**Computed elastic constant C13, band gap, Young's modulus and elastic constant C33 for crystals of space group I-4 that contain sulfur**

This table covers 6 crystals of space group I-4 that contain sulfur. The elastic constant C13, band gap, Young's modulus and elastic constant C33 shown for each were computed with PBEsol, and the runs were done in SIESTA.

```
crystal    C13 (GPa)  band gap (eV)  Young's modulus (GPa)  C33 (GPa)
BiPS4          32.30          0.864                   35.7         36
InPS4          25.03          2.107                   35.5         38
HfTiS4         14.78          1.505                   20.4         32
TiSnS4         18.05          0.756                   27.5         41
VBS4           24.27          0.500                   32.4         66
NiCu2PbS4      72.18          0.000                   42.2         83
```

The band gap is largest for InPS4, with 2.107 eV, and smallest for NiCu2PbS4, with 0.000 eV. On the whole, a higher elastic constant C33 goes with a smaller band gap, but not in every case. Compare InPS4 and BiPS4. The elastic constant C33 is higher for InPS4 (38 GPa against 36 GPa), but the band gap of InPS4 is larger (2.107 eV against 0.864 eV), contrary to the trend.